Formation energy and elastic constant C11 of crystals that contain aluminium

The following table gathers the formation energy and elastic constant C11 of 12 crystals that contain aluminium. All values come from calculations with MACE-MPA-0, carried out in MACE 0.3.16.

| crystal | formation energy (eV/atom) | C11 (GPa) |
|---|---|---|
| AlAs (Pa-3) | −0.34 | 103.94 |
| AlSbAsN (P3m1) | −0.05 | 115.88 |
| NbAl12 (Im-3) | −0.11 | 135.93 |
| TiAlRh (P3m1) | −0.49 | 155.85 |
| AlInCu2O4 (R-3m) | −1.64 | 172.84 |
| TiAl6Co (P-6m2) | −0.20 | 189.60 |
| TaAlCuPt (F-43m) | −0.45 | 197.79 |
| TaAl3Rh2 (P4mm) | −0.67 | 209.58 |
| ZrAlSiC (P4/mmm) | 0.17 | 210.73 |
| MnAlFe2 (Heusler) | −0.19 | 233.57 |
| CaZrAl2O6 (P4/mmm) | −3.03 | 344.42 |
| AlRe3 (R-3m) | 0.09 | 480.07 |

Setting the elastic constant C11 beside the formation energy, we see no recognizable trend in the values of this table. In the table, AlRe3 has the highest elastic constant C11 and AlAs the lowest, with values of 480.07 GPa and 103.94 GPa respectively.